In VASP, with r2SCAN, the effective hole mass and effective electron mass were calculated for 16 crystals of space group Cm, and the table reports the results. Structures used here come from an earlier relaxation with PBE. The mean atomic mass is not a calculated result but follows from the formula.

| crystal | hole mass (mₑ) | electron mass (mₑ) | mean atomic mass (u) |
|---|---|---|---|
| Tl3Se2SN | 1.256 | 0.46 | 117 |
| LuTa2BiSe8 | 0.972 | 0.41 | 115 |
| AlGaSbAs | 0.139 | 0.15 | 73 |
| GaIn3P4 | 0.208 | 0.09 | 67 |
| Al2Ga2As3P | 0.201 | 0.10 | 56 |
| MgZnCd4O6 | 0.435 | 0.14 | 53 |
| AlGaInP3 | 0.267 | 0.37 | 51 |
| Zn3CdO4 | 0.420 | 0.14 | 47 |
| AlGaIn2O6 | 2.829 | 0.24 | 42 |
| AlGa4P2N3 | 0.425 | 0.14 | 41 |
| Al4Ga4P7N | 0.296 | 0.22 | 39 |
| AlGa2InO6 | 5.657 | 0.26 | 38 |
| MgZn5O6 | 0.695 | 0.22 | 37 |
| GaAlN2 | 0.542 | 0.24 | 31 |
| MgGeO3 | 4.149 | 0.28 | 29 |
| MgBeO2 | 1.208 | 0.43 | 16 |

Of all entries, AlGa2InO6 shows the largest effective hole mass and AlGaSbAs the smallest, with 5.657 mₑ and 0.139 mₑ respectively. Crystals with a larger effective hole mass mostly have a larger effective electron mass as well. Compare MgZn5O6 and AlGaInP3. Although the effective hole mass of MgZn5O6 is larger (0.695 mₑ against 0.267 mₑ), its effective electron mass (0.22 mₑ) is smaller than the 0.37 mₑ of AlGaInP3. A further case runs counter to this pattern. Of the two, AlGa2InO6 has the larger effective hole mass (5.657 mₑ, against 1.208 mₑ for MgBeO2), and still its effective electron mass is smaller, with 0.26 mₑ compared with 0.43 mₑ. The 7 crystals that contain oxygen have a mean effective hole mass of 2.199 mₑ, the others one of 0.478 mₑ.